# Films with (010) faces: mean nearest-neighbour distance and surface energy

The table below lists the mean nearest-neighbour distance and surface energy of 12 films with (010) faces, all calculated with PET-MAD-S 1.6 in UPET 0.3.1.

```
crystal         crystal structure    film  mean nearest-neighbour distance (Å)  surface energy (J/m²)
W6C5(010)                    C2/m   9.1 Å                               2.1173                   2.88
WMoSi2Ge2(010)               Amm2   6.9 Å                               2.5622                   1.87
MgGeP2(010)                Pna2_1  16.3 Å                               2.3537                   0.71
Ta2WCN2(010)                 Amm2   8.8 Å                               2.1401                   3.42
PdSn(010)                    Pnma   4.0 Å                               2.6579                   0.91
SrZrGaSb(010)                Amm2   4.2 Å                               2.8422                   1.22
Nb2CS(010)                   Imm2   7.9 Å                               2.2641                   2.39
PbCl2(010)                   Pnma   6.7 Å                               2.8109                   0.22
Rb2NiTe2(010)                Immm  16.3 Å                               2.9436                   0.43
GaIn2Sb3(010)                Imm2  20.3 Å                               2.7220                   0.48
TaWN2(010)                 Pmc2_1   5.8 Å                               2.1079                   2.70
SiGeP2(010)                    Cm   6.9 Å                               2.2417                   0.45
```

On the whole, mean nearest-neighbour distance and surface energy pull in opposite directions here: where the mean nearest-neighbour distance is larger, the surface energy is usually lower. Counterexample: SrZrGaSb(010), mean nearest-neighbour distance 2.8422 Å, surface energy 1.22 J/m², against SiGeP2(010), mean nearest-neighbour distance 2.2417 Å, surface energy 0.45 J/m². The mean nearest-neighbour distance is larger for SrZrGaSb(010), the surface energy higher. Of all entries, Ta2WCN2(010) has the highest surface energy at 3.42 J/m², and PbCl2(010) has the lowest surface energy at 0.22 J/m².